**Films that contain chlorine: band gap and electron affinity**

The band gap and electron affinity of 11 films that contain chlorine are given in the table below. None of these values is measured: each was calculated with LDA in VASP. The geometries come from an earlier relaxation with r2SCAN.

| crystal | crystal structure | film | band gap (eV) | electron affinity (eV) |
|---|---|---|---|---|
| RbK2Cl3(010) | Immm | 12.7 Å | 4.663 | 1.7 |
| RbCl(001) | rock salt | 10.0 Å | 4.544 | 1.7 |
| CuAgCl2(001) | – | 11 Å, Cu at the surface | 0.332 | 5.3 |
| CsAgCl2(001) | Cmcm | 11.1 Å | 2.529 | 3.2 |
| NaAgCl2(001) | – | 11 Å, Na at the surface | 1.574 | 3.4 |
| LiAgCl2(10-10) | R-3m | 7.5 Å | 2.115 | 4.5 |
| AgCl(001) | – | 11 Å, Ag at the surface | 0.862 | 5.0 |
| Rb2PdCl6(111) | Fm-3m | 22.8 Å | 1.166 | 5.7 |
| YClO(100) | P4/nmm | 3.9 Å | 4.854 | 2.7 |
| Rb2TeCl6(111) | Fm-3m | 6.1 Å | 2.614 | 3.7 |
| KCl(110) | CsCl type | 10.6 Å | 4.133 | 1.7 |

Averaged over the 5 crystals that contain silver, the electron affinity is 4.3 eV, compared with 2.9 eV for the rest. There is a general tendency for the band gap to be smaller where the electron affinity is larger. YClO(100) goes against this. Its electron affinity is larger than that of RbCl(001) (2.7 eV against 1.7 eV), yet its band gap is larger (4.854 eV against 4.544 eV).